Point defects in crystals that contain nitrogen: maximum gap near the Fermi level and maximum atomic spin moment

This brief covers 9 point defects in crystals that contain nitrogen. Their maximum gap near the Fermi level and maximum atomic spin moment were calculated with HSE06, run in VASP. All structures were relaxed with r2SCAN before these calculations.

| crystal | crystal structure | defect | max. gap near the Fermi level (eV) | max. spin moment of an atom (μB) |
|---|---|---|---|---|
| Si3Ge3N8 | Pm | Ge vacancy (site 2 of 3), cell of 27 atoms | 1.887 | 0.7 |
| Si5GeN8 | I-4 | N vacancy (next to 3 Si), cell of 27 atoms | 1.545 | 0.2 |
| Al2GaN3 | P-3m1 | N interstitial, cell of 25 atoms | 3.257 | 0.2 |
| Si3Sn3N8 | C2 | Al-doped, cell of 28 atoms | 2.199 | 0.1 |
| ScAlN2 | P3m1 | O-doped, cell of 36 atoms | 4.129 | 0.1 |
| GaAl3N4 | P3m1 | Al vacancy (site 3 of 3), cell of 31 atoms | 1.413 | 0.6 |
| GaN | wurtzite | 25% Au | 0.353 | 0.0 |
| Si3N4 | P31c | Zn-doped, cell of 28 atoms | 4.632 | 0.5 |
| InN | wurtzite | Li-doped, cell of 36 atoms | 0.284 | 0.3 |

No clear link between the maximum atomic spin moment and the maximum gap near the Fermi level appears in these data.